The table lists the product of resistivity and mean free path, bulk modulus, Drude plasma energy and density of states at the Fermi level of 8 crystals with the rock-salt structure, all calculated with LDA in VASP.

| crystal | resistivity × mean free path (×10⁻¹⁶ Ω m²) | bulk modulus (GPa) | Drude plasma energy (eV) | DOS at the Fermi level (states/eV per atom) |
|---|---|---|---|---|
| ZrC | 30.6 | 247 | 3.2 | 0.148 |
| HfC | 28.2 | 268 | 3.5 | 0.150 |
| TiC | 24.1 | 281 | 3.5 | 0.151 |
| ZrN | 6.5 | 284 | 9.0 | 0.328 |
| HfN | 6.4 | 310 | 9.5 | 0.298 |
| TiN | 5.9 | 319 | 8.0 | 0.399 |
| NbC | 7.1 | 334 | 7.5 | 0.354 |
| TaC | 6.9 | 359 | 8.3 | 0.312 |

The bulk modulus ranges from 247 GPa for ZrC to 359 GPa for TaC. Crystals with a higher bulk modulus mostly have a higher density of states at the Fermi level as well.

The tendency does not hold for TaC and TiN. The bulk modulus of TaC is higher (359 GPa against 319 GPa), but its density of states at the Fermi level is lower (0.312 states/eV per atom against 0.399 states/eV per atom). With almost equal bulk moduli (281 GPa and 284 GPa), TiC and ZrN still differ clearly in density of states at the Fermi level, at 0.151 states/eV per atom and 0.328 states/eV per atom.